**Band gaps of crystals that contain boron**

Calculated quantities: band gaps. Set: 6 crystals that contain boron. Method: LDA. Program: CP2K 2026.2. Atomic positions and cell parameters were taken from a preceding r2SCAN+rVV10 relaxation. Mean atomic masses are obtained from the formulas, not from the calculations. These results do not establish that all listed crystals can be made, and some of them exist only on paper.

| crystal | structure | mean atomic mass (u) | band gap (eV) |
|---|---|---|---|
| AlB3As2N2 | P3m1 | 30 | 0.0 |
| Al3B3As2N4 | P3m1 | 27 | 0.0 |
| GaB3As2N2 | P3m1 | 35 | 0.0 |
| ScBN2 | Pmm2 | 21 | 0.3 |
| AlBN2 | P-6m2 | 16 | 1.7 |
| AlBN2 | Pmm2 | 16 | 2.8 |

Crystals with a larger band gap mostly have a lower mean atomic mass. Averaged over the 3 crystals that contain arsenic, the band gap is 0.0 eV. Averaged over the rest, it is 1.6 eV.